## The volume per atom and band gap of crystals that contain hafnium

The table collects calculated volume per atom and band gap for 11 crystals that contain hafnium. The method was PBE, and the unnamed program. The mean atomic mass follows from the formula of each crystal and is not among the calculated results. As a rule, band gaps from PBE fall below the measured values.

```
crystal           structure  volume per atom (Å³)  band gap (eV)  mean atomic mass (u)
CaHfO3     cubic perovskite                  13.9          3.696                 53.31
HfTiGe2O8                Cm                  12.0          2.808                 41.63
HfTiO4                P-4m2                  10.8          2.390                 48.39
HfSnO4                 Pmmn                  11.7          1.712                 60.20
HfPbSO2              P4/mmm                  17.8          1.481                 89.95
HfSn3O8               P-4m2                  11.8          1.206                 55.22
HfS2               P4_2/nmc                  20.6          0.688                 80.87
Hf5C5O2                C2/m                  12.2          0.000                 82.04
HfCrCN                 P3m1                  10.3          0.000                 64.13
Hf3C2              P6_3/mmc                  15.3          0.000                111.90
ZrHf3As3C              Amm2                  18.3          0.000                107.93
```

The mean band gap is 0.000 eV for the 4 crystals that contain carbon and 1.997 eV for the rest of the table. Crystals with a higher mean atomic mass mostly have a smaller band gap. An exception is HfPbSO2: its mean atomic mass is higher than that of HfCrCN (89.95 u against 64.13 u), yet its band gap is larger (1.481 eV against 0.000 eV).